### Crystals that contain indium: band gaps

Here we collect calculated band gaps for 12 crystals that contain indium. The calculations used MS2 and were run in GPAW 26.7.0. Structural relaxation was done beforehand with r2SCAN. Keep in mind that the mean atomic mass is taken from the formula and is not an outcome of the calculations.

```
crystal,structure,band gap (eV),mean atomic mass (u)
InSn,P3m1,0.000,116.76
InP,zinc blende,1.009,72.90
AlGaIn2AsP3,Cm,1.405,61.77
Y3InP4,Pm-3m,0.000,63.18
InTlB2O6,R-3,1.847,43.68
InTlTe2,I4/mcm,0.726,143.60
GaInSe2,R-3m,0.000,85.62
GaInCu2W4O16,C2,0.749,54.29
In2SiGeO7,Cm,2.785,40.21
Ga2In2Sb3P,Amm2,0.000,95.67
Al4In2As3P3,Cm,1.482,54.60
InN,rock salt,0.000,64.41
```

The 3 crystals that contain oxygen have a mean band gap of 1.794 eV, compared with 0.514 eV for the others. Crystals with a higher mean atomic mass mostly have a smaller band gap, though this is a tendency and not a strict rule. The trend does not hold for InTlTe2 and Y3InP4. The mean atomic mass is 143.60 u for InTlTe2 and 63.18 u for Y3InP4, while the band gap is 0.726 eV and 0.000 eV respectively, so the band gap of InTlTe2 is larger.